Copper vacancies in crystals that contain selenium, with defect formation energy and maximum gap near the Fermi level

Each of the 8 copper vacancies in crystals that contain selenium in this table has its defect formation energy and maximum gap near the Fermi level given, calculated with PBEsol in VASP 6.6.1.

```
crystal     crystal structure                                      defect  defect formation energy (eV)  max. gap near the Fermi level (eV)
NbCu3Se2S2               Cmm2  Cu vacancy (site 2 of 2), cell of 31 atoms                         1.210                                1.40
Ga2CuAgSe4                I-4                Cu vacancy, cell of 31 atoms                         0.538                                0.46
CdCu2SiSe4                I-4  Cu vacancy (site 2 of 2), cell of 31 atoms                         0.326                                0.68
AlGaCu2Se4                I-4  Cu vacancy (site 2 of 2), cell of 39 atoms                         0.406                                0.74
Zn2InCuSe4              I-42m                Cu vacancy, cell of 31 atoms                         0.716                                0.57
LiIn2CuSe4                I-4                Cu vacancy, cell of 31 atoms                         0.932                                0.74
NaCuSe                 P4/nmm                Cu vacancy, cell of 23 atoms                        -0.071                                0.27
VCu3Se4                 P-43m                Cu vacancy, cell of 31 atoms                         1.065                                0.78
```

The defect formation energy ranges from -0.071 eV for the Cu vacancy in NaCuSe up to 1.210 eV for the Cu vacancy in NbCu3Se2S2. Crystals with a larger maximum gap near the Fermi level mostly have a higher defect formation energy too. The Cu vacancy in CdCu2SiSe4 and the Cu vacancy in Ga2CuAgSe4 go against this. The Cu vacancy in CdCu2SiSe4 has the larger maximum gap near the Fermi level, 0.68 eV to 0.46 eV, while its defect formation energy of 0.326 eV is lower than the 0.538 eV of the Cu vacancy in Ga2CuAgSe4.

The energies are for neutral defects, and the reference for added or removed atoms is the pure elements.